Films that contain germanium: mean nearest-neighbour distance and work function

For 8 films that contain germanium I calculated the mean nearest-neighbour distance and work function with PBEsol, running the calculations in the unnamed code. The table lists the results.

| crystal | crystal structure | film | mean nearest-neighbour distance (Å) | work function (eV) |
|---|---|---|---|---|
| TaGe2(11-20) | P6_222 | 4.1 Å | 2.6414 | 4.540 |
| WMoSi2Ge2(010) | Amm2 | 6.9 Å | 2.5438 | 4.405 |
| YPd2Ge2(100) | I4/mmm | 4.2 Å | 2.5258 | 4.504 |
| Ti5Al12Co5Ge8(010) | – | 10 Å, Ge at the surface | 2.5117 | 4.399 |
| Pt5Si4Ge(110) | – | 8 Å, Ge at the surface | 2.3620 | 4.713 |
| NiPdGe2(010) | P2_1/m | 7.0 Å | 2.3499 | 4.589 |
| Ni9Si16Ge2(311) | – | 15 Å, Ge at the surface | 2.2906 | 4.721 |
| Si2Ge3C(11-20) | P3m1 | 7.4 Å | 2.1662 | 4.638 |

In this table TaGe2(11-20) reaches the largest mean nearest-neighbour distance, 2.6414 Å, while Si2Ge3C(11-20) has the smallest mean nearest-neighbour distance, 2.1662 Å. Most crystals with a larger mean nearest-neighbour distance come out with a smaller work function. TaGe2(11-20) has a larger mean nearest-neighbour distance than Ti5Al12Co5Ge8(010) (2.6414 Å against 2.5117 Å), yet its work function is larger (4.540 eV against 4.399 eV).